The table lists the mean nearest-neighbour distance, minimum optical phonon frequency and formation energy of 8 crystals of space group P3m1 that contain tin. All values were calculated with MACE-MPA-0 in MACE.

| crystal | mean nearest-neighbour distance (Å) | min. optical phonon at Γ (cm⁻¹) | formation energy (eV/atom) |
|---|---|---|---|
| HfGeSnC | 2.27 | −45.3 | 0.457 |
| Si2GeSn | 2.44 | 76.4 | 0.114 |
| Si4GeSn | 2.43 | 68.4 | 0.091 |
| AgAuPd2Sn2 | 2.83 | 49.8 | −0.252 |
| CaGaSnH | 2.16 | 125.0 | −0.415 |
| SrGaSnH | 2.19 | 99.7 | −0.494 |
| BaGaSnH | 2.23 | 86.7 | −0.538 |
| ZrHfSnPb3O9 | 2.14 | 24.5 | −2.293 |

The formation energy and the mean nearest-neighbour distance tend to rise together. A crystal with a higher formation energy usually has a larger mean nearest-neighbour distance too. HfGeSnC does not fit the trend when compared with AgAuPd2Sn2. It has the higher formation energy of the two (0.457 eV/atom and −0.252 eV/atom). However, its mean nearest-neighbour distance is smaller (2.27 Å and 2.83 Å). The 3 crystals that contain germanium have a mean formation energy of 0.221 eV/atom. For the rest, the mean is −0.798 eV/atom. In the table, the formation energy ranges from −2.293 eV/atom for ZrHfSnPb3O9 to 0.457 eV/atom for HfGeSnC. So HfGeSnC has the highest formation energy and ZrHfSnPb3O9 the lowest formation energy. We can follow one element down its group: CaGaSnH −0.415 eV/atom, SrGaSnH −0.494 eV/atom, BaGaSnH −0.538 eV/atom. The formation energy drops from each crystal to the next. We write imaginary phonon frequencies as negative numbers in the table. Such a frequency means that the structure is not stable in this form.